Below are 10 crystals of space group P6_3/mmc. We calculated their density, minimum direct gap and mean nearest-neighbour distance with LDA, using VASP. The column with mean atomic mass is not a result of the calculations. It follows directly from the formula.

```
crystal  density (g/cm³)  minimum direct gap (eV)  mean nearest-neighbour distance (Å)  mean atomic mass (u)
YAlO3                4.8                     4.10                                1.916                    33
LiAlO2               2.9                     4.07                                1.780                    16
LuAuO2              11.2                     2.38                                2.051                   101
SnClF                3.2                     2.28                                2.404                    58
NaNbO2               5.7                     1.80                                2.176                    37
ScAuO2               8.6                     1.80                                2.033                    68
GaS                  4.1                     1.71                                2.310                    51
NaNbS2               4.4                     1.44                                2.542                    45
NaNbSe2              5.9                     1.27                                2.662                    68
K3Sb                 2.5                     0.49                                3.439                    60
```

The minimum direct gap spans from 0.49 eV for K3Sb to 4.10 eV for YAlO3. Crystals with a larger minimum direct gap tend to have a smaller mean nearest-neighbour distance. Take SnClF and NaNbO2. The minimum direct gap of SnClF is larger (2.28 eV vs. 1.80 eV), but its mean nearest-neighbour distance is larger (2.404 Å vs. 2.176 Å). This goes against the trend. Down one group, with all else fixed: NaNbO2 1.80 eV, NaNbS2 1.44 eV, NaNbSe2 1.27 eV. The minimum direct gap decreases at each step. Take the 5 crystals that contain oxygen. On average, their minimum direct gap is 2.83 eV. The other crystals average 1.44 eV.